# Crystals of space group P4mm that contain copper: formation energy and density

Calculations with PBE in Quantum ESPRESSO supply the formation energy and density of 16 crystals of space group P4mm that contain copper, which the following table sets side by side. Whether every one of these crystals can be made is a question such calculations leave open. Some exist only on paper.

```
crystal       formation energy (eV/atom)  density (g/cm³)
Li2Cu4BiAsO8                     -1.0324             5.62
CoCu2Ag3                          0.1705             9.58
BaYCuAgO5                        -1.6783             6.30
MnCu3Sb2                          0.0637             7.91
TiCuRuW                          -0.0915            11.29
Al3FeNi3Cu                       -0.4130             6.62
MnZnAlCu                         -0.1433             6.63
Sc2Cu3Ru3C2                      -0.1002             7.62
SrHfCu2Sb4                       -0.3557             7.79
Cu4SbAs                           0.0424             8.01
Cu3Te2                           -0.0123             7.40
MnAlCoCu                         -0.1633             6.77
AlCuO2                           -1.2743             4.65
AlCoCuPt                         -0.2300            11.06
TiCoCu2                          -0.0977             7.69
Ti7Al4Cu3                        -0.2747             4.88
```

Where the formation energy is higher, the density tends to be higher too. Compare Cu3Te2 with AlCoCuPt. The formation energy is higher for Cu3Te2, -0.0123 eV/atom against -0.2300 eV/atom, and still the density of Cu3Te2 is lower: 7.40 g/cm³ against 11.06 g/cm³.

No crystal here has a formation energy above that of CoCu2Ag3, 0.1705 eV/atom, and none falls below that of BaYCuAgO5, -1.6783 eV/atom. The mean formation energy reaches -1.3283 eV/atom in the 3 crystals that contain oxygen and -0.1235 eV/atom in the remaining crystals.